All values of electron affinity, ionisation energy and minimum direct gap in this table come from HSE06@PBE calculations performed with GPAW on 12 films with (11-20) faces that contain selenium. All crystal structures were relaxed beforehand with PBE.

<table>
<tr><th>crystal</th><th>crystal structure</th><th>film</th><th>electron affinity (eV)</th><th>ionisation energy (eV)</th><th>minimum direct gap (eV)</th></tr>
<tr><td>Mg3Se2S(11-20)</td><td>P3m1</td><td>6.2 Å</td><td>3.009</td><td>6.61</td><td>3.6</td></tr>
<tr><td>Zn2SeS(11-20)</td><td>P3m1</td><td>7.9 Å</td><td>3.419</td><td>6.74</td><td>3.3</td></tr>
<tr><td>ZnSe(11-20)</td><td>wurtzite</td><td>6.1 Å</td><td>3.460</td><td>6.62</td><td>3.2</td></tr>
<tr><td>RbLuSe2(11-20)</td><td>R-3m</td><td>8.3 Å</td><td>2.031</td><td>5.05</td><td>3.0</td></tr>
<tr><td>MgPbSeS(11-20)</td><td>R3m</td><td>8.1 Å</td><td>3.086</td><td>5.70</td><td>2.7</td></tr>
<tr><td>ZnCdTeSe(11-20)</td><td>P3m1</td><td>6.5 Å</td><td>3.650</td><td>6.16</td><td>2.5</td></tr>
<tr><td>Cd2TeSe(11-20)</td><td>P3m1</td><td>6.8 Å</td><td>3.780</td><td>6.10</td><td>2.3</td></tr>
<tr><td>GeSnSe2(11-20)</td><td>R3m</td><td>4.1 Å</td><td>3.649</td><td>5.27</td><td>2.0</td></tr>
<tr><td>SnPbTeSe(11-20)</td><td>R3m</td><td>4.5 Å</td><td>3.423</td><td>5.00</td><td>1.7</td></tr>
<tr><td>GeSnTeSe(11-20)</td><td>R3m</td><td>4.2 Å</td><td>3.656</td><td>5.18</td><td>1.6</td></tr>
<tr><td>Ge2SnTe2Se(11-20)</td><td>P3m1</td><td>4.2 Å</td><td>3.795</td><td>5.04</td><td>1.4</td></tr>
<tr><td>Y2Se2S(11-20)</td><td>P-6m2</td><td>6.6 Å</td><td>2.854</td><td>4.22</td><td>1.4</td></tr>
</table>

The crystals RbLuSe2(11-20) and Ge2SnTe2Se(11-20) have almost the same ionisation energy, 5.05 eV and 5.04 eV, but clearly different values of minimum direct gap, 3.0 eV and 1.4 eV. Crystals with a higher ionisation energy tend to have a larger minimum direct gap as well. Compared with RbLuSe2(11-20), Cd2TeSe(11-20) has a higher ionisation energy (6.10 eV vs. 5.05 eV) and still a smaller minimum direct gap (2.3 eV vs. 3.0 eV), contrary to the trend. Averaged over the 4 entries that contain tin, the minimum direct gap is 1.7 eV, whereas the remaining crystals average 2.8 eV.